**Calculated effective electron mass, effective hole mass and minimum direct gap of crystals of four elements**

This table lists the effective electron mass, effective hole mass and minimum direct gap of 9 crystals of four elements, which I calculated with r2SCAN in GPAW. The mean atomic mass follows from the chemical formula alone, so it is not a computed result.

| crystal | structure | mean atomic mass (u) | electron mass (mₑ) | hole mass (mₑ) | minimum direct gap (eV) |
|---|---|---|---|---|---|
| In4SeC2S | I-4 | 74 | 0.1 | 0.181 | 0.81 |
| AlBAsN | R3m | 32 | 0.4 | 0.296 | 1.07 |
| AlInB2N4 | Pm | 27 | 0.4 | 0.637 | 1.30 |
| HfSi2PbO8 | Imm2 | 47 | 0.3 | 1.769 | 2.05 |
| Y3BiSe2O4 | Amm2 | 70 | 0.9 | 0.649 | 2.57 |
| Na2CdSiS4 | I-42m | 39 | 0.3 | 1.344 | 2.91 |
| NaAgBrCl | R3m | 62 | 0.3 | 1.264 | 2.95 |
| HfSi2GeO8 | P-1 | 36 | 0.5 | 1.586 | 3.48 |
| LaLuTa2O8 | P2 | 67 | 1.9 | 2.668 | 4.65 |

Most crystals with a larger effective hole mass also come out with a larger minimum direct gap. Against this tendency, the minimum direct gap of HfSi2PbO8 (2.05 eV) is smaller than that of NaAgBrCl (2.95 eV), although HfSi2PbO8 has a larger effective hole mass (1.769 mₑ against 1.264 mₑ). The mean minimum direct gap comes to 3.19 eV over the 4 crystals that contain oxygen, and to 1.81 eV over all others. Of all the crystals here, LaLuTa2O8 has the largest minimum direct gap (4.65 eV) and In4SeC2S the smallest minimum direct gap (0.81 eV).